Results for crystals of two elements: density of states near the Fermi level and Fermi velocity

Calculations with LDA in FLEUR MaX-R8.1 gave the density of states near the Fermi level and Fermi velocity of the 8 crystals of two elements listed here. Structural relaxation had been done earlier with r2SCAN, and those structures were used as input.

```
crystal,structure,DOS within 0.2 eV of the Fermi level (states/eV per atom),mean Fermi velocity (×10⁵ m/s)
BAs,rock salt,0.39,12.16
Cu3Pb,I4/mmm,0.29,8.78
ZrAg,P4/nmm,0.58,4.86
SnPb,P-6m2,0.22,4.21
AlPt3,Cu3Au type,0.67,3.84
NiRu3,Pmm2,1.02,3.50
ThAu,Cmcm,1.13,3.09
FeCo3,Cu3Au type,1.33,2.58
```

Fermi velocity and density of states near the Fermi level tended to move in opposite directions: where the Fermi velocity was higher, the density of states near the Fermi level was mostly lower. BAs and SnPb did not follow this tendency. BAs had the higher Fermi velocity of the two (12.16 ×10⁵ m/s against 4.21 ×10⁵ m/s), but its density of states near the Fermi level of 0.39 states/eV per atom was higher than the 0.22 states/eV per atom of SnPb.